## The band gap and elastic constant C11 of crystals that contain iodine

What follows is a table of 13 crystals that contain iodine. For each, the band gap and elastic constant C11 come from calculations with PBEsol, carried out in the unnamed plane-wave code.

| crystal | band gap (eV) | C11 (GPa) |
|---|---|---|
| AlI (NiAs type) | 0.00 | 13 |
| Cs2PtI4 (P4/mmm) | 1.45 | 15 |
| Cs2SnI6 (Fm-3m) | 0.00 | 15 |
| Cs4ZrHfI12 (R-3m) | 1.74 | 20 |
| K3I2Cl (P-3m1) | 3.78 | 22 |
| CsBaI3 (cubic perovskite) | 3.51 | 33 |
| CsPbI3 (cubic perovskite) | 1.21 | 43 |
| Cs2GePbI6 (Fm-3m) | 0.75 | 47 |
| LiCuIBr (P3m1) | 1.72 | 49 |
| CuAgI2 (P3m1) | 1.02 | 51 |
| Mg2AsI (P3m1) | 0.76 | 55 |
| Th2BiIO2 (P4mm) | 0.00 | 146 |
| Th2PIO2 (P4mm) | 0.36 | 169 |

There is no evident pattern connecting the elastic constant C11 with the band gap among these crystals. No crystal here exceeds Th2PIO2 in elastic constant C11, which reaches 169 GPa, and none falls below AlI, at 13 GPa.